## Electron affinity, band gap and ionisation energy for a set of films that contain cadmium

We calculated the electron affinity, band gap and ionisation energy of 9 films that contain cadmium with PBEsol. The calculations used SIESTA. The table gives the results. The crystal structures were relaxed with PBE beforehand.

```
crystal           crystal structure   film  electron affinity (eV)  band gap (eV)  ionisation energy (eV)
SrCd2Sb2(11-20)               P-3m1  9.6 Å                   3.142           0.74                   3.882
CdPb2As2(100)                Cmc2_1  9.0 Å                   3.885           0.36                   4.243
Mg3CdO4(010)                   C2/m  6.2 Å                   3.555           0.93                   4.484
CdTe(10-10)                  P3_221  9.3 Å                   4.386           0.63                   5.014
ZnCd4Te5(100)                  Imm2  6.9 Å                   3.611           1.65                   5.262
AlInCdO4(11-20)                 R3m  5.0 Å                   4.688           0.85                   5.535
Zn4CdSeS4(11-20)                R3m  7.9 Å                   3.806           2.18                   5.991
ZnCdSeS(11-20)                 P3m1  6.1 Å                   3.826           2.19                   6.017
CdS(11-20)                 wurtzite  4.2 Å                   3.665           2.58                   6.242
```

The largest band gap in the table belongs to CdS(11-20) (2.58 eV). The smallest band gap belongs to CdPb2As2(100) (0.36 eV). In most cases, a higher ionisation energy goes with a larger band gap. Compare CdPb2As2(100) with SrCd2Sb2(11-20). The ionisation energy of CdPb2As2(100) is higher, at 4.243 eV against 3.882 eV. But its band gap is smaller, at 0.36 eV against 0.74 eV. For the 3 crystals that contain sulfur, the band gap averages 2.32 eV. The remaining crystals average 0.86 eV.